The table gives Young's modulus, Debye temperature and mean nearest-neighbour distance for 9 crystals that contain silicon, calculated with SevenNet-0+D3(BJ) in SevenNet 0.13.0.

```
crystal           Young's modulus (GPa)  elastic Debye temperature (K)  mean nearest-neighbour distance (Å)
TiSiO4 (P2)                       39.72                         354.43                                 1.68
TiSiO4 (R-3m)                     78.73                         476.41                                 1.70
Zn2SiSnO6 (R3)                   113.31                         403.28                                 1.89
Li8SiGeO8 (Amm2)                 122.34                         650.18                                 1.81
ScInSiGeO7 (P1)                  138.25                         488.09                                 1.76
Sc2TiSiO7 (Cm)                   141.38                         572.67                                 1.78
SiSnPb2O8 (Cmm2)                 181.31                         429.86                                 1.94
Hf5SiN8 (F-43m)                  246.20                         441.30                                 1.99
Hf2SiSnO8 (Cmm2)                 268.72                         541.36                                 1.92
```

Broadly, Young's modulus rises with mean nearest-neighbour distance. Zn2SiSnO6 and ScInSiGeO7 go against this tendency. The mean nearest-neighbour distance of Zn2SiSnO6 is 1.89 Å and that of ScInSiGeO7 is 1.76 Å, but the Young's modulus of Zn2SiSnO6, 113.31 GPa, is lower than that of ScInSiGeO7, 138.25 GPa.